For 6 crystals of four elements, the effective hole mass and minimum direct gap were calculated with SCAN, using VASP. The results are collected in the table that follows. Relaxation of the crystal structures preceded these calculations and was carried out with r2SCAN+rVV10. Unlike the other columns, the mean atomic mass was not calculated but derived from each formula.

```
crystal,structure,mean atomic mass (u),hole mass (mₑ),minimum direct gap (eV)
WMo3Te5S3,Cm,100.49,2.34,0.85
Ge4SnTe4Se,R3m,99.86,0.20,0.63
Ge8Te3Se4S,Pm,81.99,0.44,0.77
Ge4TeSe2S,Pm,76.02,1.02,0.94
ScGeSbS4,R3m,52.51,0.65,0.67
HfTi2GeO8,Pmm2,39.57,2.13,2.73
```

The largest effective hole mass in the table belongs to WMo3Te5S3 (2.34 mₑ), the smallest to Ge4SnTe4Se (0.20 mₑ). As a rule, though not without exceptions, the minimum direct gap rises with the effective hole mass. The trend fails for WMo3Te5S3 against Ge4TeSe2S: WMo3Te5S3 leads in effective hole mass (2.34 mₑ against 1.02 mₑ), but its minimum direct gap is smaller (0.85 eV against 0.94 eV). For the 3 members of the table that contain selenium, the mean effective hole mass comes to 0.55 mₑ. The other crystals reach a mean of 1.71 mₑ.